Crystals that contain fluorine: band gap, elastic constant C33 and bulk modulus

For 9 crystals that contain fluorine, the band gap, elastic constant C33 and bulk modulus were calculated with PBEsol using VASP, and the results are collected in the table below.

| crystal | structure | band gap (eV) | C33 (GPa) | bulk modulus (GPa) |
|---|---|---|---|---|
| AgHF2 | R-3m | 1.4 | 71.8 | 46.01 |
| AlSnS2F | P4/mmm | 0.0 | 212.8 | 94.83 |
| CsYF4 | R-3m | 6.9 | 93.8 | 54.03 |
| K2MgH2F2 | I4/mmm | 4.5 | 47.9 | 34.08 |
| CdSnF6 | R-3 | 3.9 | 48.4 | 15.14 |
| Cs2Cd2Br3F3 | R-3m | 0.7 | 60.5 | 40.67 |
| K2PdF4 | P4/mmm | 1.4 | 41.6 | 23.75 |
| LiAsF6 | R-3 | 5.3 | 56.9 | 18.43 |
| LiHF2 | R-3m | 8.1 | 212.1 | 52.56 |

Of the crystals in the table, AlSnS2F has the highest bulk modulus (94.83 GPa) and CdSnF6 the lowest (15.14 GPa). In most cases, a higher elastic constant C33 is accompanied by a higher bulk modulus. Compared with K2PdF4, CdSnF6 has the higher elastic constant C33 (48.4 GPa against 41.6 GPa) and nevertheless the lower bulk modulus (15.14 GPa against 23.75 GPa), contrary to the tendency. Although the elastic constant C33 of AlSnS2F (212.8 GPa) is close to that of LiHF2 (212.1 GPa), the two differ markedly in bulk modulus, with 94.83 GPa and 52.56 GPa.